### Table: volume per atom and minimum direct gap for crystals that contain nitrogen

The table lists volume per atom and minimum direct gap for 9 crystals that contain nitrogen, calculated with LDA in Quantum ESPRESSO. The formula alone fixes the mean atomic mass, so no calculation enters that column. Calculations with LDA usually underestimate volumes slightly. The densities are then slightly too high.

```
crystal  structure  mean atomic mass (u)  volume per atom (Å³)  minimum direct gap (eV)
Li2SiN2     I4/mmm                 14.00                 12.95                    1.601
Al2InN3     Cmc2_1                 35.13                 11.60                    2.407
Sr2IN         R-3m                 79.04                 25.07                    1.765
KNa2BN2     I4/mmm                 20.65                 14.35                    2.495
ZrSi5N8        I-4                 24.55                 10.32                    3.356
Ti2N2O      Cmc2_1                 27.95                 15.88                    2.199
Ge3N4        I-43d                 39.13                 11.05                    2.176
GaInN2      Pmn2_1                 53.14                 12.91                    0.564
B2AsN        P-6m2                 27.64                 12.81                    0.470
```

The volume per atom ranges from 10.32 Å³ for ZrSi5N8 to 25.07 Å³ for Sr2IN. The table shows no consistent connection between volume per atom and minimum direct gap.